**Data brief on crystals of four elements: band gaps**

I ran LDA calculations in FLEUR MaX-R8.1 on 7 crystals of four elements, and the table below collects their band gaps. All calculations start from structures relaxed with r2SCAN. I took the mean atomic mass from the formula, not from the calculations. Band gaps calculated with LDA are usually smaller than measured ones.

| crystal | mean atomic mass (u) | band gap (eV) |
|---|---|---|
| Ge2Sn4Te3Se3 (P2/m) | 103.32 | 0.000 |
| AlGaInP3 (P3m1) | 50.74 | 0.951 |
| Zr2HfTiO8 (I-42m) | 44.73 | 3.410 |
| BaTi2PbO6 (P4/mmm) | 53.63 | 1.820 |
| Ba2YNbO6 (Fm-3m) | 55.25 | 2.986 |
| Ni3IrSi3Ge (Pm) | 65.65 | 0.000 |
| NbWCN (Pmm2) | 75.69 | 0.000 |

As a rule, the mean atomic mass is lower where the band gap is larger, with some exceptions. Compare Ba2YNbO6 with AlGaInP3: Ba2YNbO6 has the larger band gap (2.986 eV versus 0.951 eV), but a mean atomic mass (55.25 u) that is higher than that of AlGaInP3 (50.74 u).